Calculated band gap, effective electron mass and effective hole mass for 8 crystals that contain calcium follow. Method: SCAN, program: VASP. Structures were relaxed beforehand with PBE.

```
crystal	structure	band gap (eV)	electron mass (mₑ)	hole mass (mₑ)
Ca2ZrHfO6	R3m	4.21	0.47	1.5
SrCaZr2O6	Cmmm	3.78	0.56	1.3
Ca3Zr2O7	I4/mmm	3.60	0.56	1.4
CaMgH4	P2_1/m	2.80	0.79	1.0
Ca2Bi2O5	P2_1/c	2.22	0.87	0.9
CaMgSO	Pmmm	0.90	0.29	0.9
Ca2Mg4Bi3As	Cm	0.67	0.07	0.1
Cs5SrCaP3	I-4m2	0.45	0.44	0.8
```

The largest band gap in the table belongs to Ca2ZrHfO6 (4.21 eV), the smallest to Cs5SrCaP3 (0.45 eV). In most pairs of crystals, the one with the larger effective hole mass also has the larger band gap. An exception: Ca3Zr2O7 has a larger effective hole mass than SrCaZr2O6 (1.4 mₑ, 1.3 mₑ), while its band gap of 3.60 eV is smaller than the 3.78 eV of SrCaZr2O6.